Listed in the table are the elastic constant C33 and Young's modulus of 9 crystals that contain tin, computed with r2SCAN+D3(BJ) using the VASP 6.6.1 code.

| crystal | structure | C33 (GPa) | Young's modulus (GPa) |
|---|---|---|---|
| SnSe2 | R-3m | 26.60 | 46 |
| SnSe2 | CdI2 type | 28.31 | 50 |
| SnSeS | P-3m1 | 29.15 | 53 |
| SnS2 | R-3m | 29.66 | 56 |
| SnTe2 | R-3m | 31.62 | 32 |
| HfSnS4 | P3m1 | 33.30 | 58 |
| MgSnAs2 | I-42d | 76.07 | 66 |
| CdSnAs2 | I-42d | 78.64 | 67 |
| Si2SnC | I-42d | 172.44 | 196 |

As a rule, though not without exceptions, the crystals whose Young's modulus is higher also have a higher elastic constant C33. One exception is worth pointing out: SnSe2 (CdI2 type) has a higher Young's modulus than SnTe2 (50 GPa against 32 GPa), but its elastic constant C33 is lower, 28.31 GPa compared with 31.62 GPa.

Of all the crystals in the table, Si2SnC has the highest elastic constant C33, at 172.44 GPa, and SnSe2 (R-3m) the lowest elastic constant C33, at 26.60 GPa. If we separate out the 3 crystals that contain selenium, their elastic constant C33 averages 28.02 GPa, against 70.29 GPa for the others.